Below are 11 point defects in crystals that contain gallium, each with its change in volume per atom and density of states near the Fermi level as calculated with PBEsol in VASP.

```
crystal      crystal structure                                                               defect  change in volume (%)  DOS within 0.4 eV of the Fermi level (states/eV per atom)
GaBSb2                    P3m1                                                             11.1% Pb                   2.1                                                       0.20
Li2GaPTe                P4/mmm                                           Se-doped, cell of 25 atoms                   1.4                                                       0.23
Ga2CuSiN4                P-6m2                                           Al-doped, cell of 32 atoms                   1.3                                                       0.23
Ga2In3Sb4As                R3m                                                             11.1% Pb                   1.2                                                       0.14
GaInSbP                    R3m                                                               25% Cd                   0.5                                                       0.17
Ta2GaC                P6_3/mmc                                            B-doped, cell of 32 atoms                   0.5                                                       0.34
Ga3PN2                  P6_3mc                                                              8.33% C                  -0.1                                                       0.07
Ga2PN                     P3m1                                           Mg-doped, cell of 36 atoms                  -0.2                                                       0.11
AlGaAu                   I-4m2  Li-doped, +4.5% biaxial strain in the (001) plane, cell of 24 atoms                  -0.2                                                       0.33
Al2GaAs3                  Immm                                                               25% Si                  -0.8                                                       0.40
Ga2InSb2As                P3m1                                            P-doped, cell of 24 atoms                  -0.9                                                       0.10
```

Sorting by change in volume per atom does not bring the density of states near the Fermi level into any clear order. The change in volume per atom ranges from -0.9 % for P-doped Ga2InSb2As up to 2.1 % for GaBSb2 with 11.1% Pb.